Listed below are the maximum gap near the Fermi level and substitution energy of 7 cadmium-doped crystals that contain fluorine. All values were obtained from PBEsol calculations in VASP 6.6.1.

```
crystal     crystal structure                                                              defect  max. gap near the Fermi level (eV)  substitution energy (eV)
NaLi4F5                I4/mmm                                          Cd-doped, cell of 50 atoms                               4.899                       5.5
CaF2                 fluorite                                          Cd-doped, cell of 48 atoms                               6.145                       5.4
NaInF4                   R-3m                                          Cd-doped, cell of 24 atoms                               3.931                       3.9
Ba3In2O5F2             I4/mmm                                          Cd-doped, cell of 24 atoms                               1.480                       2.7
TlPF6                    R-3m  Cd-doped, −1% biaxial strain in the (0001) plane, cell of 32 atoms                               2.637                       2.2
RbZnF3       cubic perovskite                                          Cd-doped, cell of 40 atoms                               3.440                       0.7
AgHF2                    R-3m                                          Cd-doped, cell of 32 atoms                               1.256                      −1.0
```

For most pairs of crystals in the table, the one with the larger maximum gap near the Fermi level also has the higher substitution energy. Compared with Cd-doped Ba3In2O5F2, Cd-doped RbZnF3 has a larger maximum gap near the Fermi level (3.440 eV against 1.480 eV) and nevertheless a lower substitution energy (0.7 eV against 2.7 eV).